Density of states near the Fermi level, defect formation energy, outward shift of the neighbours and maximum shift of a host atom for a set of point defects in crystals that contain gold

We calculated the density of states near the Fermi level, defect formation energy, outward shift of the neighbours and maximum shift of a host atom for 13 point defects in crystals that contain gold and collected the results in the table below. The method was PBEsol, and the program was VASP.

```
crystal	crystal structure	defect	DOS within 0.4 eV of the Fermi level (states/eV per atom)	defect formation energy (eV)	mean outward shift of neighbours (Å)	max. shift of a host atom (Å)
YAuPb	half-Heusler	Au vacancy, cell of 23 atoms	0.218	1.6	-0.120	0.156
In2AuSb2	P-1	Au-on-In antisite, cell of 30 atoms	0.391	0.2	-0.087	0.392
AuSn	NiAs type	Au vacancy, cell of 31 atoms	0.334	0.6	-0.111	0.162
MnAu	CsCl type	Au vacancy, cell of 31 atoms	0.618	1.6	-0.078	0.078
In7Au4Sb	Amm2	Au-on-In antisite (site 3 of 5), cell of 24 atoms	0.348	0.4	-0.043	0.111
Ag2AuSn	P4/mmm	Sn-on-Au antisite, cell of 32 atoms	0.314	0.6	0.061	0.101
InAuSb2	P3m1	Sb-on-In antisite, cell of 36 atoms	0.498	-0.2	0.043	0.113
Ag3Au5	I4/mmm	Au vacancy (next to 6 Ag and 6 Au), cell of 31 atoms	0.268	0.9	-0.041	0.054
InNi2AuBi	P3m1	Bi-on-Ni antisite (next to 3 Au, 3 Bi, 2 In and 3 Ni), cell of 30 atoms	0.460	2.3	0.167	0.424
Li3Au	Fm-3m	Au vacancy, cell of 31 atoms	0.347	1.8	-0.032	0.188
NaAu2	cubic Laves	Na-on-Au antisite, cell of 24 atoms	0.256	0.1	0.024	0.080
Ti3Au	Pm-3n	Ti-on-Au antisite, cell of 32 atoms	1.213	0.6	-0.001	0.034
CuAu3	Cu3Au type	Cu vacancy, cell of 31 atoms	0.280	0.3	-0.015	0.015
```

Sorting the crystals by density of states near the Fermi level did not put the outward shift of the neighbours in any clear order. Of all the crystals, the Bi-on-Ni antisite in InNi2AuBi had the largest outward shift of the neighbours (0.167 Å), while the Au vacancy in YAuPb had the smallest (-0.120 Å). In these calculations the defects carried no charge, and the energies assumed that atoms were exchanged with the pure elements.